### Ionisation energy and electron affinity of single layers

The following table gives the ionisation energy and electron affinity for 8 single layers. Every entry is the result of an AM05 calculation performed with Quantum ESPRESSO 7.5. The crystal structures used here had previously been relaxed with PBEsol.

| crystal | ionisation energy (eV) | electron affinity (eV) |
|---|---|---|
| ZrPtSe4 | 4.902 | 4.798 |
| BiSb3Te6 | 4.953 | 4.188 |
| Sc2Sb2Te3S3 | 5.008 | 4.166 |
| PtSnSe4 | 5.349 | 4.525 |
| BiSb3Se6 | 5.409 | 4.843 |
| BiSb3S6 | 5.752 | 5.053 |
| HfS2 | 6.270 | 5.080 |
| HfSnS4 | 6.460 | 6.176 |

Of the crystals in the table, HfSnS4 has the highest ionisation energy, 6.460 eV, and ZrPtSe4 the lowest, 4.902 eV. On the whole, crystals with a larger electron affinity also have a higher ionisation energy, although the rule is not without exceptions. Consider ZrPtSe4 and Sc2Sb2Te3S3. The electron affinity is 4.798 eV for ZrPtSe4 and 4.166 eV for Sc2Sb2Te3S3, so ZrPtSe4 has the larger electron affinity. Its ionisation energy, however, is lower: 4.902 eV, as against 5.008 eV. The mean ionisation energy is 5.872 eV for the 4 crystals that contain sulfur and 5.153 eV for all the others.